Surface energy and band gap of films that contain aluminium

The surface energy and band gap shown here were calculated for 8 films that contain aluminium with VASP 6.6.1 at the HSE06 level.

| crystal | crystal structure | film | surface energy (J/m²) | band gap (eV) |
|---|---|---|---|---|
| Al2AsP(100) | Pmn2_1 | 3.9 Å | 0.684 | 2.875 |
| ZnAlPS(11-20) | R3m | 13.4 Å | 0.722 | 2.631 |
| Mg2AlAgS4(100) | I-42m | 14.2 Å | 0.858 | 2.516 |
| AlAgHg2S4(100) | I-42m | 14.4 Å | 0.345 | 2.043 |
| ZnAl4As4Se(11-20) | R3m | 8.0 Å | 0.716 | 1.978 |
| AlCu2BS4(100) | I-4 | 10.1 Å | 1.088 | 1.796 |
| GaAlSb2(110) | I-42d | 8.7 Å | 0.574 | 1.248 |
| AlSiP3(001) | Pnma | 12.1 Å | 0.732 | 1.053 |

Al2AsP(100) and AlSiP3(001) mark the two ends of the range in band gap, with 2.875 eV and 1.053 eV. Across these crystals, the band gap varies without a clear dependence on the surface energy. For ZnAlPS(11-20) the surface energy is 0.722 J/m², for AlSiP3(001) it is 0.732 J/m², almost the same. The band gap, by contrast, is 2.631 eV for ZnAlPS(11-20) and 1.053 eV for AlSiP3(001).